**Density of states near the Fermi level and lattice parameter a of crystals of the WC type**

The table lists density of states near the Fermi level and lattice parameter a for 7 crystals of the WC type, calculated with PBEsol in Quantum ESPRESSO 7.5.

| crystal | DOS within 0.2 eV of the Fermi level (states/eV per atom) | a (Å) |
|---|---|---|
| TaCo | 1.3 | 2.8138 |
| ZrN | 0.7 | 3.1038 |
| PbAs | 0.6 | 3.2741 |
| PbSb | 0.6 | 3.3457 |
| TaAs | 0.1 | 3.3739 |
| PbBi | 0.5 | 3.4188 |
| PbTe | 0.3 | 4.3253 |

Density of states near the Fermi level and lattice parameter a tend to move in opposite directions: where density of states near the Fermi level is higher, lattice parameter a is mostly smaller. Against the tendency: density of states near the Fermi level 0.5 states/eV per atom for PbBi and 0.1 states/eV per atom for TaAs, lattice parameter a 3.4188 Å and 3.3739 Å. The lattice parameter a of PbBi is thus larger despite its higher density of states near the Fermi level.

The lattice parameter a of PbTe, 4.3253 Å, is the largest in the table. That of TaCo, 2.8138 Å, is the smallest. Mean lattice parameter a: 3.5910 Å for the 4 crystals that contain lead, 3.0972 Å for the rest. The series PbAs 3.2741 Å, PbSb 3.3457 Å, PbBi 3.4188 Å replaces one element by the next below it in its group. The lattice parameter a rises at each step.